### Density of states near the Fermi level, formation energy and net spin moment per atom of crystals of space group P4/mmm

Below are 7 crystals of space group P4/mmm with their density of states near the Fermi level, formation energy and net spin moment per atom. I computed every value in GPAW at the PBE level.

```
crystal	DOS within 0.2 eV of the Fermi level (states/eV per atom)	formation energy (eV/atom)	net moment per atom (μB)
RuSnPb2O6	0.3	-1.09	0.15
Mn6GePb	1.0	0.24	1.74
Fe2PdPt	0.7	-0.15	1.65
La2AlRuO6	0.3	-2.59	0.08
GaFe6Pt	0.9	-0.08	1.84
FeCu3	0.6	0.08	0.66
Ti2CoCu	1.2	-0.22	0.11
```

Of all the crystals here, Mn6GePb has the highest formation energy (0.24 eV/atom) and La2AlRuO6 the lowest formation energy (-2.59 eV/atom). On the whole, a larger net spin moment per atom goes with a higher formation energy in this table. Against this tendency, the formation energy of RuSnPb2O6 (-1.09 eV/atom) is lower than that of Ti2CoCu (-0.22 eV/atom), although RuSnPb2O6 has a larger net spin moment per atom (0.15 μB against 0.11 μB). For the 3 crystals that contain iron, the formation energy averages -0.05 eV/atom, against -0.92 eV/atom for the remaining ones.